The effective electron mass and minimum direct gap shown below were not measured but calculated, with PBEsol in SIESTA, for 13 crystals that contain lutetium. The structures used here were not relaxed with the same method but had been relaxed beforehand with PBE. The values of mean atomic mass are not outcomes of the calculations but follow from the formula of each crystal.

| crystal | electron mass (mₑ) | minimum direct gap (eV) | mean atomic mass (u) |
|---|---|---|---|
| LuY2ClO4 (P4/mmm) | 0.51 | 1.978 | 56.5 |
| LuAlGaInO6 (Cm) | 0.28 | 1.979 | 48.2 |
| Lu4S5O (Cm) | 0.45 | 2.155 | 87.6 |
| LuGaO3 (P6_3/mmc) | 0.30 | 2.436 | 58.5 |
| LuYSc2O6 (P4/mmm) | 0.53 | 2.500 | 45.0 |
| LuYGa2O6 (P4/mmm) | 0.48 | 3.018 | 49.9 |
| Lu2MgO4 (I4/mmm) | 0.33 | 3.241 | 62.6 |
| LaLu2YO6 (Pm) | 0.55 | 3.414 | 67.4 |
| LuGaO3 (I4/mcm) | 0.33 | 3.588 | 58.5 |
| LaLuAl2O6 (I-42m) | 0.72 | 3.784 | 46.4 |
| LaLuO3 (P3m1) | 1.10 | 4.266 | 72.4 |
| LuScAl2O6 (R3) | 3.11 | 4.612 | 37.0 |
| LuScSi2O7 (C2) | 2.10 | 4.661 | 35.3 |

The effective electron mass and the minimum direct gap generally go up together here: where the effective electron mass is larger, the minimum direct gap is usually larger too. The comparison of LuYSc2O6 with LuGaO3 (I4/mcm) goes against the trend. Although LuYSc2O6 has the larger effective electron mass of the two, 0.53 mₑ rather than 0.33 mₑ, its minimum direct gap is smaller: 2.500 eV against 3.588 eV. Reading down the column, we find that the minimum direct gap is largest for LuScSi2O7, at 4.661 eV, and smallest for LuY2ClO4, at 1.978 eV. The mean minimum direct gap is 3.924 eV for the 3 crystals that contain scandium and 2.986 eV for the crystals that remain.